# Tabulated lattice parameter b, formation energy, lattice parameter c and Young's modulus for crystals of space group Pmmm that contain selenium

The table that follows gives calculated values of lattice parameter b, formation energy, lattice parameter c and Young's modulus for 9 crystals of space group Pmmm that contain selenium. All calculations were run in VASP with PBEsol.

```
crystal,b (Å),formation energy (eV/atom),c (Å),Young's modulus (GPa)
Pb4Te3Se,6.37,-0.4021,8.997,69.3
Pb4Te2SeS,6.25,-0.4006,8.838,71.5
Pb4TeSe2S,6.18,-0.4798,8.671,73.2
Pb4Se3S,6.06,-0.5375,8.564,77.7
Pb4SeS3,5.95,-0.5441,8.423,81.6
Sn4TeSe2S,6.02,-0.3946,8.420,65.1
Mg3CdTe2Se2,5.71,-0.8136,8.135,86.4
Mg3PtTe2Se2,5.59,-0.6496,7.971,82.0
Ge4TeSe2S,5.63,-0.1813,7.893,113.2
```

Of the crystals listed, Ge4TeSe2S has the highest Young's modulus, at 113.2 GPa, and Sn4TeSe2S the lowest, at 65.1 GPa. Where the Young's modulus is higher, the lattice parameter b is usually smaller.

The tendency is not without exceptions. Thus Pb4Te2SeS has a higher Young's modulus than Sn4TeSe2S (71.5 GPa against 65.1 GPa), yet its lattice parameter b is larger: 6.25 Å compared with 6.02 Å. Replacing one element by the next member below it in the same group, as in Ge4TeSe2S 113.2 GPa, Sn4TeSe2S 65.1 GPa, Pb4TeSe2S 73.2 GPa, does not shift the Young's modulus the same way at every step.